What you see in the table are the electronic permittivity and minimum direct gap of 6 crystals of space group P6_3mc, calculated with AM05 using VASP 6.6.1. We took the structures as relaxed with PBEsol and did not relax them again. Unlike the other columns, the mean atomic mass is fixed by the formula alone.

\begin{tabular}{lrrr}
\hline
crystal & electronic relative permittivity & minimum direct gap (eV) & mean atomic mass (u) \\
\hline
Al2InN3 & 5.6 & 1.327 & 35 \\
ScAl2N3 & 5.5 & 3.211 & 23 \\
Al2GaN3 & 4.9 & 3.240 & 28 \\
SiC & 7.2 & 3.243 & 20 \\
MgS & 4.0 & 3.472 & 28 \\
Al2BN3 & 4.8 & 4.596 & 18 \\
\hline
\end{tabular}

- The minimum direct gap spans from 1.327 eV for Al2InN3 up to 4.596 eV for Al2BN3.
- As a rough pattern, crystals with a higher mean atomic mass tend to have a smaller minimum direct gap, though not every pair follows it.
- Not every pair fits. For MgS the mean atomic mass is 28 u and for ScAl2N3 it is 23 u, so MgS is ahead there. Its minimum direct gap, however, is larger: 3.472 eV for MgS, 3.211 eV for ScAl2N3.